We calculated the density of states near the Fermi level and maximum atomic spin moment of 15 films with (111) faces with LDA (VWN) in FLEUR. The results are collected in the table. Structural relaxation was done separately, with PBE, before these calculations.

\begin{tabular}{lrrrr}
\hline
crystal & crystal structure & film & DOS within 0.2 eV of the Fermi level (states/eV per atom) & max. spin moment of an atom (μB) \\
\hline
Co5Rh2(111) & – & 14 Å, Rh at the surface & 1.351 & 1.79 \\
Co(111) & – & 14 Å, Co at the surface & 1.151 & 1.75 \\
Ni(111) & fcc & 12.2 Å & 1.880 & 0.70 \\
CoPd3(111) & Cu3Au type & 6.7 Å & 1.631 & 2.16 \\
Fe5Co6Ni9(111) & – & 10 Å, Co at the surface & 1.044 & 2.83 \\
Fe5Ni9Pd6(111) & – & 10 Å, Pd at the surface & 0.853 & 2.96 \\
Fe5Ni9Pt6(111) & – & 10 Å, Pt at the surface & 0.864 & 2.90 \\
MnPt3(111) & Cu3Au type & 9.1 Å & 1.048 & 3.94 \\
VPt3(111) & Cu3Au type & 9.0 Å & 1.243 & 1.04 \\
Co5Pt2(111) & – & 14 Å, Pt at the surface & 1.093 & 1.81 \\
FePd3(111) & Cu3Au type & 9.0 Å & 0.944 & 3.28 \\
FeNi3(111) & – & 10 Å, Ni at the surface & 0.927 & 2.91 \\
Fe(111) & bcc & 12.2 Å & 1.238 & 2.74 \\
Co5Ni2(111) & – & 14 Å, Ni at the surface & 1.287 & 1.72 \\
VAg3(111) & Cu3Au type & 9.5 Å & 1.015 & 2.77 \\
\hline
\end{tabular}

The highest density of states near the Fermi level belongs to Ni(111) (1.880 states/eV per atom). The lowest belongs to Fe5Ni9Pd6(111) (0.853 states/eV per atom). Crystals with a higher density of states near the Fermi level mostly have a smaller maximum atomic spin moment. The tendency fails for MnPt3(111) and Fe5Ni9Pt6(111). Although MnPt3(111) has the higher density of states near the Fermi level, 1.048 states/eV per atom against 0.864 states/eV per atom, its maximum atomic spin moment of 3.94 μB is larger than the 2.90 μB of Fe5Ni9Pt6(111).